### Crystals that contain carbon: Poisson's ratio, Debye temperature, mean nearest-neighbour distance and shear modulus

Calculations with PBE in CP2K provide the Poisson's ratio, Debye temperature, mean nearest-neighbour distance and shear modulus of the 7 crystals that contain carbon shown in the table below.

| crystal | Poisson's ratio | elastic Debye temperature (K) | mean nearest-neighbour distance (Å) | shear modulus (GPa) |
|---|---|---|---|---|
| Ge7C (P-43m) | 0.224 | 364.9 | 2.27 | 48.1 |
| Ge3C (P6_3mc) | 0.250 | 389.1 | 2.15 | 49.9 |
| Sn2PbC3 (P3m1) | 0.201 | 403.5 | 2.23 | 77.0 |
| WC (WC type) | 0.204 | 649.2 | 2.20 | 290.2 |
| TiTaC2 (P4/mmm) | 0.200 | 705.4 | 2.20 | 219.5 |
| Si3C (P-4m2) | 0.223 | 748.4 | 2.07 | 83.9 |
| SiC (NiAs type) | 0.226 | 1050.7 | 2.03 | 166.3 |

As a rule, though with some exceptions, the crystals with a higher Debye temperature are those with a smaller mean nearest-neighbour distance. WC departs from this trend. Its Debye temperature is higher than that of Ge3C (649.2 K against 389.1 K), yet its mean nearest-neighbour distance is larger (2.20 Å against 2.15 Å). The mean nearest-neighbour distance ranges from 2.03 Å for SiC to 2.27 Å for Ge7C.